Calculated maximum gap near the Fermi level and maximum atomic spin moment for silicon vacancies in crystals that contain oxygen

Listed are 7 silicon vacancies in crystals that contain oxygen with their maximum gap near the Fermi level and maximum atomic spin moment, as calculated in VASP with r2SCAN. Before these calculations, the structures had been relaxed with PBE.

<table>
<tr><th>crystal</th><th>crystal structure</th><th>defect</th><th>max. gap near the Fermi level (eV)</th><th>max. spin moment of an atom (μB)</th></tr>
<tr><td>Si3GeO8</td><td>Cmmm</td><td>Si vacancy (site 1 of 2), cell of 23 atoms</td><td>3.82</td><td>0.48</td></tr>
<tr><td>SiO2</td><td>P4_2/mnm</td><td>Si vacancy, −3.6% biaxial strain in the (001) plane, cell of 23 atoms</td><td>6.31</td><td>0.57</td></tr>
<tr><td>HfSiO4</td><td>Cmmm</td><td>Si vacancy, cell of 23 atoms</td><td>2.68</td><td>0.56</td></tr>
<tr><td>Si5P6O25</td><td>R-3</td><td>Si vacancy (site 3 of 3), cell of 35 atoms</td><td>5.31</td><td>0.66</td></tr>
<tr><td>SiGeO4</td><td>P2/c</td><td>Si vacancy, cell of 23 atoms</td><td>3.01</td><td>0.57</td></tr>
<tr><td>HfSi3O8</td><td>P2</td><td>Si vacancy (site 3 of 3), cell of 23 atoms</td><td>4.52</td><td>0.47</td></tr>
<tr><td>SnSiO4</td><td>C222_1</td><td>Si vacancy, cell of 23 atoms</td><td>1.60</td><td>0.92</td></tr>
</table>

At the top of the range in maximum gap near the Fermi level stood the Si vacancy in SiO2 with 6.31 eV, and at the bottom the Si vacancy in SnSiO4 with 1.60 eV. The data gave no sign of a clear link between maximum gap near the Fermi level and maximum atomic spin moment.